Gap between filled and empty levels and defect formation energy of point defects in crystals that contain silicon

For 10 point defects in crystals that contain silicon, gap between filled and empty levels and defect formation energy were computed at the PBE level with Quantum ESPRESSO, as listed below.

```
crystal     crystal structure                                      defect  gap between filled and empty levels (eV)  defect formation energy (eV)
Si7Ge3                    R3m            F interstitial, cell of 31 atoms                                       0.0                        -1.414
Si3GeO8                    C2           Li interstitial, cell of 25 atoms                                       0.3                        -0.188
Al4SiGeS10             Pmn2_1            S interstitial, cell of 33 atoms                                       1.2                         0.604
HfSi2SnO8                Cmm2            H interstitial, cell of 25 atoms                                       0.0                         1.564
SiGe3                    P3m1  Si vacancy (site 2 of 2), cell of 31 atoms                                       0.0                         2.216
SiGe                       Cm  Si vacancy (site 4 of 5), cell of 29 atoms                                       0.0                         2.703
Si3Ge                      Cm  Si vacancy (site 1 of 9), cell of 35 atoms                                       0.0                         3.592
Zn2SiO4                 I-42d           Zn interstitial, cell of 29 atoms                                       1.1                         4.144
MgSiO3                    R32         Mg-on-Si antisite, cell of 40 atoms                                       0.0                         4.154
BaSi2                    Pnma  Ba vacancy (9-fold site), cell of 23 atoms                                       0.0                         4.241
```

In this set, defect formation energy shows no clear dependence on gap between filled and empty levels. For the remaining entries the mean defect formation energy is 3.526 eV, against 1.252 eV for the 6 that contain germanium. The Ba vacancy in BaSi2 has the highest defect formation energy in the table, 4.241 eV, and the F interstitial in Si7Ge3 the lowest, -1.414 eV. Defect energies are for neutral defects, with atoms exchanged with the pure elements.